Summary of volume per atom and density for crystals that contain titanium

The table lists the volume per atom and density of 13 crystals that contain titanium, calculated with LDA in VASP. Mean atomic masses were determined from the formulae and are not outputs of the calculations.

| crystal | structure | volume per atom (Å³) | mean atomic mass (u) | density (g/cm³) |
|---|---|---|---|---|
| Ti2AlN | P6_3/mmc | 12.6 | 34 | 4.51 |
| TiSi2 | Immm | 13.5 | 35 | 4.25 |
| Ti5Si | R32 | 15.2 | 45 | 4.86 |
| TiSe2 | CdI2 type | 19.8 | 69 | 5.75 |
| TiCo2 | cubic Laves | 11.4 | 55 | 8.07 |
| Ti3Sn | P6_3/mmc | 16.8 | 66 | 6.47 |
| Ti2Sn | P6_3/mmc | 17.2 | 71 | 6.91 |
| TiTe2 | CdI2 type | 24.6 | 101 | 6.82 |
| MgTi2 | P6/mmm | 16.8 | 40 | 3.95 |
| Ti3Al5 | Pmmm | 15.2 | 35 | 3.80 |
| TiW | Cmmm | 15.3 | 116 | 12.61 |
| NaTiO2 | R-3m | 10.0 | 26 | 4.29 |
| TiNi | P4/mmm | 12.5 | 53 | 7.07 |

Crystals with a higher mean atomic mass tend to have a larger volume per atom as well, though not without exceptions. The tendency does not hold for TiCo2 compared with Ti3Al5. With mean atomic mass values of 55 u and 35 u, their volumes per atom are 11.4 Å³ and 15.2 Å³, so the volume per atom of TiCo2 is smaller.